# Point defects in crystals that contain calcium: maximum shift of a host atom and gap between filled and empty levels

The following table gathers 9 point defects in crystals that contain calcium. For each of them, the maximum shift of a host atom and gap between filled and empty levels were obtained by calculation with PBEsol in VASP.

```
crystal    crystal structure                                      defect  max. shift of a host atom (Å)  gap between filled and empty levels (eV)
CaSeO4                P6_222            O interstitial, cell of 37 atoms                          1.431                                     2.252
CaWO4                 I4_1/a            W interstitial, cell of 25 atoms                          0.441                                     1.089
CaZn2P2                P-3m1         Ca-on-Zn antisite, cell of 30 atoms                          0.189                                     0.814
Ca2ZnN2               I4/mmm           Ca interstitial, cell of 26 atoms                          1.048                                     0.382
CaMg3H8                 Immm  Mg vacancy (site 1 of 2), cell of 23 atoms                          0.864                                     0.268
CaMgSi                  Pnma         Mg-on-Si antisite, cell of 24 atoms                          0.122                                     0.000
Ba2CaWO6                I4/m   O vacancy (6-fold site), cell of 29 atoms                          0.107                                     0.000
CaTe               rock salt                Ca vacancy, cell of 31 atoms                          0.046                                     0.000
Ca6GeSnO2              Fm-3m                Ca vacancy, cell of 29 atoms                          0.250                                     0.000
```

The largest maximum shift of a host atom in the table belongs to the O interstitial in CaSeO4 (1.431 Å), the smallest to the Ca vacancy in CaTe (0.046 Å). The maximum shift of a host atom tends to follow the gap between filled and empty levels. Crystals whose gap between filled and empty levels is larger mostly show a larger maximum shift of a host atom, though not in every case. The tendency does not hold for the W interstitial in CaWO4 and the Ca interstitial in Ca2ZnN2. Here the crystal with the larger gap between filled and empty levels, the W interstitial in CaWO4 (1.089 eV against 0.382 eV), has the smaller maximum shift of a host atom: 0.441 Å against 1.048 Å.